# Table of mean nearest-neighbour distance and surface energy for films that contain palladium

Each row is one of 17 films that contain palladium. The columns give the mean nearest-neighbour distance and surface energy. These were calculated in MACE with MACE-MPA-0.

| crystal | crystal structure | film | mean nearest-neighbour distance (Å) | surface energy (J/m²) |
|---|---|---|---|---|
| Pd5PtGe3(010) | Amm2 | 5.8 Å | 2.511 | 1.3 |
| CoPdSiGe(001) | P2_1 | 9.4 Å | 2.343 | 1.0 |
| SrPd2Ge2(100) | I4/mmm | 4.4 Å | 2.610 | 0.8 |
| Co6Pd(100) | C2/m | 7.8 Å | 2.391 | 2.5 |
| PdRuSi4(11-20) | R-3m | 6.1 Å | 2.434 | 1.1 |
| LiInAgPd(110) | F-43m | 6.8 Å | 2.758 | 0.8 |
| AgAu2Pd(11-20) | P-6m2 | 4.3 Å | 2.787 | 1.0 |
| CoNiPdSi6(100) | Imm2 | 3.8 Å | 2.329 | 1.2 |
| PdIrGe(100) | P4/nmm | 7.7 Å | 2.445 | 1.5 |
| SrPd2BiP(110) | I4mm | 6.6 Å | 2.615 | 0.6 |
| PdTe(11-20) | NiAs type | 4.2 Å | 2.677 | 0.3 |
| Co3PdGe4(100) | C2/m | 11.6 Å | 2.403 | 1.8 |
| InPdSn(11-20) | P3m1 | 6.8 Å | 2.685 | 0.5 |
| NiPd(10-11) | R-3m | 4.6 Å | 2.485 | 1.5 |
| NiPdSi2(001) | P2_1/m | 5.8 Å | 2.314 | 1.5 |
| Co2Pd(110) | I4/mmm | 3.7 Å | 2.360 | 1.8 |
| LaPd2As2(100) | I4/mmm | 4.3 Å | 2.562 | 0.9 |

The surface energy is highest for Co6Pd(100) (2.5 J/m²) and lowest for PdTe(11-20) (0.3 J/m²). The mean nearest-neighbour distance and the surface energy tend to move in opposite directions. A larger mean nearest-neighbour distance mostly goes with a lower surface energy. Compare NiPd(10-11) and CoPdSiGe(001). NiPd(10-11) has a larger mean nearest-neighbour distance, 2.485 Å against 2.343 Å. Yet its surface energy is higher, 1.5 J/m² against 1.0 J/m². The trend likewise fails for Co6Pd(100) and NiPdSi2(001). With 2.391 Å, Co6Pd(100) has a larger mean nearest-neighbour distance than NiPdSi2(001) at 2.314 Å. But Co6Pd(100) has a higher surface energy: 2.5 J/m² against 1.5 J/m². Split the table into the 5 crystals that contain cobalt and the rest. The mean surface energy is 1.7 J/m² for the first group and 1.0 J/m² for the second.